For 8 crystals of four elements, the table gives the band gap on the k-point mesh and net spin moment per atom obtained from r2SCAN calculations in VASP 6.6.1. All calculations start from structures previously relaxed with PBE+U. A gap below 0.1 eV counts as zero. The mean atomic mass is not a calculated result but follows from the formula. Some of these crystals exist only on paper, and calculations like these do not tell whether all of them can be made.

```
crystal      structure  gap on the k-point mesh (eV)  net moment per atom (μB)  mean atomic mass (u)
Sr6FeCo3O12        R32                           1.2                       0.2                  43.2
Li3Mn2AuO4        Fddd                           0.7                       0.0                  39.2
Sc2FeNiO6       P2_1/c                           0.5                       0.0                  30.0
Cs2Co2Sb2O7       C2/m                           0.5                       0.0                  56.9
VAgGeO5           C2/c                           0.4                       0.0                  38.9
Ca3TiMn2O8          P1                           0.1                       0.3                  29.0
Mn6CoSbO12          P1                           0.0                       1.3                  35.1
RbMnSe2O6       P6_3mc                           0.0                       0.4                  39.4
```

In general, a larger net spin moment per atom goes with a smaller band gap on the k-point mesh in this table. The tendency does not hold for Sr6FeCo3O12 and Sc2FeNiO6. Of the two, Sr6FeCo3O12 has the larger net spin moment per atom (0.2 μB against 0.0 μB), while its band gap on the k-point mesh is larger: 1.2 eV against 0.5 eV. Averaged over the 4 crystals that contain manganese, the net spin moment per atom comes to 0.5 μB. For the others the mean is 0.1 μB.